# Table of formation energy, density and mean nearest-neighbour distance for crystals of space group P-3m1

For each of 9 crystals of space group P-3m1, the formation energy, density and mean nearest-neighbour distance were calculated with MACE-MPA-0 in MACE 0.3.16 and entered in the table below.

```
crystal,formation energy (eV/atom),density (g/cm³),mean nearest-neighbour distance (Å)
HfSiO4,-3.0274,3.3,1.7546
Li2ScInO4,-2.3542,3.7,1.8959
Hf3SnPb2O9,-2.6705,9.3,2.2067
TaCrWC,0.0232,13.4,2.2746
KAg3O2,-0.4406,4.7,2.3307
Co2NiCu3,0.0477,8.9,2.5045
NiCuSn2,-0.1418,8.1,2.5842
Ba2TiNbS6,-1.5611,4.3,2.6571
Rh3Mo2,0.0946,11.3,2.6842
```

TaCrWC shows the highest density in the table (13.4 g/cm³), HfSiO4 the lowest (3.3 g/cm³). Sorting the table by formation energy shows the density increasing for the most part. An exception is KAg3O2: its formation energy is higher than that of Hf3SnPb2O9 (-0.4406 eV/atom against -2.6705 eV/atom), yet its density is lower (4.7 g/cm³ against 9.3 g/cm³). Dividing the table by whether the crystals contain oxygen gives a mean density of 5.2 g/cm³ for the 4 that do and 9.2 g/cm³ for those that do not.